The table below lists the shear modulus, mean nearest-neighbour distance, Poisson's ratio and band gap of 6 crystals of space group C2. I calculated all values with PBE+D3(BJ) in the unnamed plane-wave code.

```
crystal  shear modulus (GPa)  mean nearest-neighbour distance (Å)  Poisson's ratio  band gap (eV)
Se2S                   14.85                               2.2701            0.228            0.9
SeS2                   11.53                               2.1414            0.241            1.4
SeS5                    9.58                               2.1120            0.260            1.5
P4S3O3                 11.87                               1.8097            0.263            2.0
Sb4S3O3                 9.35                               2.1769            0.273            1.5
As4S3O3                 8.70                               1.9678            0.293            2.1
```

The mean nearest-neighbour distance ranges from 1.8097 Å for P4S3O3 up to 2.2701 Å for Se2S. A larger band gap tends to come with a smaller mean nearest-neighbour distance here, although the pattern is not strict. Compare Sb4S3O3 with SeS2: with band gap values of 1.5 eV and 1.4 eV, the band gap of Sb4S3O3 is larger. Its mean nearest-neighbour distance, however, is larger, at 2.1769 Å against 2.1414 Å. Along P4S3O3 1.8097 Å, As4S3O3 1.9678 Å, Sb4S3O3 2.1769 Å only one element is replaced, each time by the next one down the same group, and the mean nearest-neighbour distance goes up every time.